We calculate the mean nearest-neighbour distance, transverse speed of sound and bulk modulus of 9 crystals that contain cobalt. We use PET-OMat-S and run the calculations in UPET 0.3.1. The table below shows the results. No calculation gives the mean atomic mass. We take it from the formula.

| crystal | structure | mean nearest-neighbour distance (Å) | transverse speed of sound (km/s) | mean atomic mass (u) | bulk modulus (GPa) |
|---|---|---|---|---|---|
| In2CoAuSn6 | C2 | 2.718 | 1.59 | 120 | 51.4 |
| Co6AgIr | P-6m2 | 2.508 | 2.51 | 82 | 167.0 |
| Fe2CoPd3 | Amm2 | 2.592 | 2.16 | 82 | 142.5 |
| Co2PdRuGe4 | Pm | 2.414 | 2.66 | 77 | 148.2 |
| CoCu2Ag | R-3m | 2.557 | 2.18 | 73 | 131.7 |
| Co2SbP | P-6m2 | 2.390 | 2.53 | 68 | 152.4 |
| Al2Co5Cu | P3m1 | 2.463 | 3.29 | 52 | 154.2 |
| CoNiPCl | P3m1 | 2.212 | 1.85 | 46 | 62.9 |
| Co2Si3Ge | Pn-3m | 2.359 | 3.35 | 46 | 156.4 |

- The bulk modulus of Co6AgIr is 167.0 GPa. This is the highest value here. The lowest value belongs to In2CoAuSn6, at 51.4 GPa.
- The table shows a trend. The transverse speed of sound is usually higher in crystals whose bulk modulus is higher.
- Co2PdRuGe4 has a bulk modulus of 148.2 GPa and a transverse speed of sound of 2.66 km/s. Co6AgIr has a higher bulk modulus, 167.0 GPa. Its transverse speed of sound, 2.51 km/s, is nonetheless lower. This pair goes against the trend.
- Co2SbP and Al2Co5Cu have nearly the same bulk modulus, 152.4 GPa and 154.2 GPa. Their transverse speed of sound differs clearly: 2.53 km/s against 3.29 km/s.